**Calculated shear modulus and static permittivity of crystals that contain selenium**

For this exercise I calculated the shear modulus and static permittivity of 14 crystals that contain selenium with PBEsol, running VASP, and collected the results in the table below.

```
crystal      structure  shear modulus (GPa)  static relative permittivity
Y4TeSeO4          Cmmm                   39                         32.42
Y2Se3            P-3m1                   14                         22.72
ScAl2InSe6          R3                   30                         22.60
Li8Se3O          Pm-3m                    8                         15.79
CaLi4Se2I2      P4/mmm                   11                         11.29
AlCuSe2           R-3m                   17                         10.80
Sr2PtSeO6         C2/m                   31                         10.57
Al2SeS          Pmn2_1                   15                          9.55
K3NaTeSeO6          P3                   13                          9.37
Li2Ga2TeSe3         C2                   16                          9.24
K2Li2SeS          Imma                   17                          8.44
Mg3ZnSe4            Cm                   17                          8.02
Mg2TeSe          P-4m2                   13                          7.70
Mg3CdSe2S2        Cmm2                   16                          7.63
```

The static permittivity ranges from 7.63 for Mg3CdSe2S2 up to 32.42 for Y4TeSeO4. Shear modulus does not follow static permittivity here in any way I can make out. Y2Se3 and ScAl2InSe6 have nearly the same static permittivity (22.72 and 22.60) but clearly different shear moduli (14 GPa and 30 GPa).